# Table of lattice parameter a, band gap and formation energy: crystals of space group P3m1 that contain phosphorus

We calculated the lattice parameter a, band gap and formation energy of 7 crystals of space group P3m1 that contain phosphorus with PW91 in GPAW and give the results in the table.

```
crystal    a (Å)  band gap (eV)  formation energy (eV/atom)
ScGaAsP     4.16           0.88                       −0.64
GaInAsP     4.12           0.00                       −0.30
Ga2InP3     4.01           0.73                       −0.34
AlGa4InP6   3.96           0.99                       −0.42
AlGa2P3     3.91           1.68                       −0.51
GaAuAsP     3.91           0.00                        0.00
GaBP2       3.54           0.34                       −0.13
```

In most cases a crystal whose formation energy is higher than another's has a band gap that is smaller. One case against the tendency: AlGa4InP6 has a formation energy of −0.42 eV/atom and ScGaAsP one of −0.64 eV/atom, but the band gap of AlGa4InP6 (0.99 eV) is larger than that of ScGaAsP (0.88 eV).

Not all of these crystals are necessarily possible to make. The calculations do not settle that, and some exist only on paper.